For this exercise we take 12 films with (100) faces and tabulate their ionisation energy, band gap and electron affinity, values that were calculated with PBE+D4 using VASP 6.6.1. Before these calculations, the structures were relaxed with PBE, a different method.

| crystal | crystal structure | film | ionisation energy (eV) | band gap (eV) | electron affinity (eV) |
|---|---|---|---|---|---|
| KAlF4(100) | – | 7 Å, F at the surface | 9.062 | 6.37 | 2.69 |
| KAlClF3(100) | – | 7 Å, Cl at the surface | 7.786 | 5.13 | 2.66 |
| MgSiO3(100) | C2/m | 12.6 Å | 7.699 | 4.45 | 3.25 |
| KAlHF3(100) | – | 7 Å, H at the surface | 7.197 | 5.58 | 1.62 |
| Ga2O3(100) | C2/m | 6.1 Å | 7.051 | 2.03 | 5.02 |
| KAlBrF3(100) | – | 7 Å, Br at the surface | 7.019 | 4.44 | 2.57 |
| Al2O3(100) | C2/m | 17.4 Å | 6.825 | 4.29 | 2.53 |
| InHO2(100) | Pmn2_1 | 10.0 Å | 6.478 | 1.51 | 4.97 |
| Zn2CdSeS2(100) | Imm2 | 8.0 Å | 5.861 | 1.85 | 4.01 |
| CaMgH4(100) | P2_1/m | 17.3 Å | 5.840 | 2.50 | 3.34 |
| In2Se3(100) | Imm2 | 6.2 Å | 5.746 | 1.41 | 4.34 |
| Mg5TeSe3S(100) | Imm2 | 8.6 Å | 5.467 | 2.02 | 3.44 |

There is a general tendency for the band gap to be larger in crystals whose ionisation energy is higher, even if not every pair follows it. Ga2O3(100) and Al2O3(100) go against this tendency. Ga2O3(100) has the higher ionisation energy (7.051 eV against 6.825 eV), yet its band gap is smaller: 2.03 eV against 4.29 eV. We find another departure from the pattern in InHO2(100) and CaMgH4(100). With 6.478 eV, the ionisation energy of InHO2(100) is higher than the 5.840 eV of CaMgH4(100), and yet the band gap of InHO2(100), 1.51 eV, is smaller than that of CaMgH4(100), 2.50 eV.